We calculated the maximum atomic spin moment and gap between filled and empty levels of 10 point defects in crystals that contain oxygen. The method was HISS. The calculations ran in the unnamed plane-wave code.

```
crystal   crystal structure                      defect  max. spin moment of an atom (μB)  gap between filled and empty levels (eV)
PbO2                   Pa-3  In-doped, cell of 24 atoms                              0.12                                     0.000
CaSiO3     cubic perovskite  Bi-doped, cell of 40 atoms                              0.26                                     1.317
CaTiGeO5               C2/c   P-doped, cell of 32 atoms                              0.40                                     2.515
Li2O                   Pnma                     6.25% P                              0.43                                     2.333
AlAgO2               Pna2_1  Zn-doped, cell of 32 atoms                              0.51                                     1.335
MgSiO3                 Cmcm   B-doped, cell of 60 atoms                              0.72                                     3.172
BaTiO3                 Amm2                      25% Cd                              0.82                                     2.264
ZrO2                 P2_1/c                    6.25% Ru                              1.35                                     3.493
MgAl2O4                Cmcm  Co-doped, cell of 70 atoms                              3.17                                     4.213
BiFeO3                  R3c  Cr-doped, cell of 40 atoms                              4.15                                     3.978
```

As a rule, a larger maximum atomic spin moment goes with a larger gap between filled and empty levels in this table. Not every pair follows the trend. For Zn-doped AlAgO2, the maximum atomic spin moment is 0.51 μB and the gap between filled and empty levels is 1.335 eV. For P-doped CaTiGeO5, they are 0.40 μB and 2.515 eV. So Zn-doped AlAgO2 has the larger maximum atomic spin moment but the smaller gap between filled and empty levels. The largest gap between filled and empty levels in the table belongs to Co-doped MgAl2O4, at 4.213 eV. The smallest belongs to In-doped PbO2, at 0.000 eV.